Calculated values of formation energy and density of states at the Fermi level for 11 crystals of four elements are given below. All runs used rVV10 in VASP 6.6.1.

```
crystal	formation energy (eV/atom)	DOS at the Fermi level (states/eV per atom)
NbWTe2S2 (P3m1)	-0.53	0.863
ReWTe2S2 (P3m1)	-0.17	0.635
VGe2PS5 (P3m1)	-0.40	0.581
ScGaGe2Te5 (P3m1)	-0.40	0.439
ZrWTe2S2 (P3m1)	-0.68	0.429
GaInGe2Te5 (P3m1)	-0.14	0.409
ReSnSeS3 (P3m1)	-0.24	0.402
WSnSeS3 (P3m1)	-0.37	0.372
VWTe2S2 (P3m1)	-0.47	0.315
ScInGe2Te5 (P3m1)	-0.42	0.154
Cd4TeSeS2 (P4mm)	-0.46	0.127
```

The density of states at the Fermi level was highest for NbWTe2S2 (0.863 states/eV per atom) and lowest for Cd4TeSeS2 (0.127 states/eV per atom). No clear relation between the formation energy and the density of states at the Fermi level was seen in this table.